## Table of density and volume per atom for crystals of space group R3m

The table below lists density and volume per atom for 9 crystals of space group R3m. All values were calculated at the rev-vdW-DF2 level with CP2K 2026.2.

\begin{tabular}{lrr}
\hline
crystal & density (g/cm³) & volume per atom (Å³) \\
\hline
Si2GeC2 & 3.99 & 12.730 \\
Hg4SnTe4Se & 8.67 & 28.918 \\
GaIn3As4 & 5.24 & 28.265 \\
SiGe3 & 4.44 & 23.017 \\
Zn4SnTe4Se & 6.46 & 24.922 \\
HgPb4Te4Se & 8.02 & 33.499 \\
Cd4SnTe4Se & 6.70 & 28.683 \\
LiInTe2 & 4.69 & 33.332 \\
Hg2TeS & 7.34 & 31.705 \\
\hline
\end{tabular}

The density ranges from 3.99 g/cm³ for Si2GeC2 to 8.67 g/cm³ for Hg4SnTe4Se. The volume per atom and the density broadly rise together: a larger volume per atom usually comes with a higher density. A counterexample is LiInTe2 against Cd4SnTe4Se: its volume per atom is larger (33.332 Å³ against 28.683 Å³), but its density of 4.69 g/cm³ is lower than the 6.70 g/cm³ of Cd4SnTe4Se. Density equals the mean atomic mass divided by the volume per atom. With mass in u and volume in Å³, the quotient multiplied by 1.6605 gives g/cm³. For the series Zn4SnTe4Se 6.46 g/cm³, Cd4SnTe4Se 6.70 g/cm³, Hg4SnTe4Se 8.67 g/cm³, in which only one element changes down its group, each step raises the density. Splitting the table by whether the crystals contain mercury gives mean densities of 8.01 g/cm³ for those 3 crystals and 5.25 g/cm³ for the others.